**Properties of crystals of space group Pc that contain selenium: lattice parameter b and lattice parameter a**

Listed here are 8 crystals of space group Pc that contain selenium together with their lattice parameter b and lattice parameter a. All values were obtained from MACE-MPA-0 calculations carried out in MACE.

| crystal | b (Å) | a (Å) |
|---|---|---|
| Fe2GeSeS2 | 5.6793 | 5.720 |
| VMoSe4 | 6.2791 | 6.209 |
| HfTiSe4 | 6.6355 | 6.278 |
| HfVSe4 | 6.5010 | 6.320 |
| ZrHfSe4 | 6.7752 | 6.376 |
| ZrVSe4 | 6.5448 | 6.386 |
| SnSeS | 8.3789 | 6.744 |
| InAgTeSe | 9.0701 | 7.719 |

Crystals with a larger lattice parameter b generally have a larger lattice parameter a as well. Compared with HfVSe4, HfTiSe4 has a larger lattice parameter b (6.6355 Å versus 6.5010 Å) but a smaller lattice parameter a (6.278 Å versus 6.320 Å), contrary to the general pattern. Of the crystals listed, InAgTeSe has the largest lattice parameter a, at 7.719 Å, and Fe2GeSeS2 has the smallest, at 5.720 Å.